Computed band gaps of crystals of space group I-42d

The band gaps given here for 6 crystals of space group I-42d were obtained by calculation, using WC as implemented in FLEUR. The geometries were not relaxed with the method used for the values here, but with PBEsol. The column with the mean atomic mass is derived from the formula of each crystal rather than calculated.

```
crystal  band gap (eV)  mean atomic mass (u)
CdGeAs2            0.0                    84
CdSnAs2            0.0                    95
CdSiAs2            0.5                    73
Ga2GeS             0.6                    61
ZnGeP2             1.1                    50
AlAgS2             1.8                    50
```

The mean atomic mass and the band gap tend to run in opposite directions here: a higher mean atomic mass usually comes with a smaller band gap. The mean band gap is 0.2 eV for the 3 crystals that contain cadmium and 1.2 eV for all the others.